The table lists 11 films that contain nitrogen with their surface energy, density of states near the Fermi level, work function and mean nearest-neighbour distance, all calculated with rev-vdW-DF2 in CP2K 2026.2.

| crystal | crystal structure | film | surface energy (J/m²) | DOS within 0.2 eV of the Fermi level (states/eV per atom) | work function (eV) | mean nearest-neighbour distance (Å) |
|---|---|---|---|---|---|---|
| Ba2N(11-20) | R-3m | 9.9 Å | 0.42 | 0.415 | 2.1 | 2.588 |
| ZrN(001) | rock salt | 6.8 Å | 1.75 | 0.374 | 2.5 | 2.236 |
| Zr2HfN3(001) | I4/mmm | 13.7 Å | 1.93 | 0.377 | 2.3 | 2.230 |
| Hf2CN(110) | P4/mmm | 4.5 Å | 2.13 | 0.303 | 2.8 | 2.217 |
| ZrHfN2(001) | I4_1/amd | 6.8 Å | 1.88 | 0.403 | 2.6 | 2.207 |
| Zr2N(001) | rutile | 4.9 Å | 2.35 | 0.960 | 3.5 | 2.134 |
| HfTiN2(110) | P4/mmm | 6.6 Å | 1.73 | 0.435 | 2.7 | 2.132 |
| MoN(11-20) | WC type | 8.5 Å | 2.35 | 0.612 | 4.4 | 2.131 |
| HfN(11-20) | wurtzite | 3.5 Å | 1.11 | 0.482 | 3.6 | 2.115 |
| ZrTi2N3(001) | Immm | 9.3 Å | 3.13 | 0.371 | 3.7 | 2.104 |
| InBSbN(11-20) | P3m1 | 5.4 Å | 0.47 | 0.275 | 4.7 | 1.831 |

Sorted by density of states near the Fermi level, the crystals show no clear pattern in their surface energies.